Maximum zone-centre phonon frequency without LO shift and minimum optical phonon frequency of crystals that contain scandium

The following table covers 14 crystals that contain scandium and gives their maximum zone-centre phonon frequency without LO shift and minimum optical phonon frequency as calculated with PBEsol in the unnamed plane-wave code.

```
crystal        structure  max. phonon at Γ, no LO shift (cm⁻¹)  min. optical phonon at Γ (cm⁻¹)
LaScGe            I4/mmm                                242.67                               71
ScNiSb      half-Heusler                                247.64                              205
Sc5NiAg4          P4/mmm                                251.45                               48
LaScSi            I4/mmm                                264.55                               77
ScTlTe2           I4/mcm                                266.20                               26
LaScSe3             Pnma                                270.93                               41
ScZnAsSe             R3m                                273.97                               36
Sc2Se3             P-3m1                                290.97                               62
Sc2Al           P6_3/mmc                                306.93                               91
ScP             P6_3/mmc                                360.77                              112
Sc3In2N5            C2/m                                578.55                              113
Sc3InN4             Cmmm                                619.09                              136
Sc3Ga2InN6          P3m1                                654.42                               74
ScInW2O8           P-3m1                                996.14                               15
```

The maximum zone-centre phonon frequency without LO shift ranges from 242.67 cm⁻¹ for LaScGe up to 996.14 cm⁻¹ for ScInW2O8. We see no clear trend linking the minimum optical phonon frequency to the maximum zone-centre phonon frequency without LO shift in these data. The 4 crystals that contain indium have a mean maximum zone-centre phonon frequency without LO shift of 712.05 cm⁻¹, the others 277.61 cm⁻¹.